For 12 crystals of the WC type, the table gives the lattice parameter c and volume per atom. These are calculated values, obtained with WC in Quantum ESPRESSO 7.5.

| crystal | c (Å) | volume per atom (Å³) |
|---|---|---|
| MgHf | 5.425 | 21.3 |
| LuHf | 5.149 | 24.0 |
| ZrHf | 5.075 | 22.2 |
| PtMo | 4.490 | 15.1 |
| HfV | 4.421 | 18.0 |
| MoSb | 3.582 | 19.4 |
| WP | 3.200 | 14.4 |
| MoP | 3.181 | 14.3 |
| WN | 2.892 | 10.2 |
| NbN | 2.863 | 10.7 |
| MoN | 2.831 | 10.0 |
| MoC | 2.811 | 10.2 |

In this table, LuHf has the largest volume per atom, at 24.0 Å³, and MoN the smallest, at 10.0 Å³. Crystals with a larger volume per atom mostly have a larger lattice parameter c as well, though the trend is not strict. One exception is MoSb, with a volume per atom of 19.4 Å³ and a lattice parameter c of 3.582 Å, compared with PtMo, with a volume per atom of 15.1 Å³ and a lattice parameter c of 4.490 Å. Its volume per atom is larger, but its lattice parameter c is smaller. The 4 crystals that contain hafnium have a mean volume per atom of 21.4 Å³, and the others one of 13.0 Å³.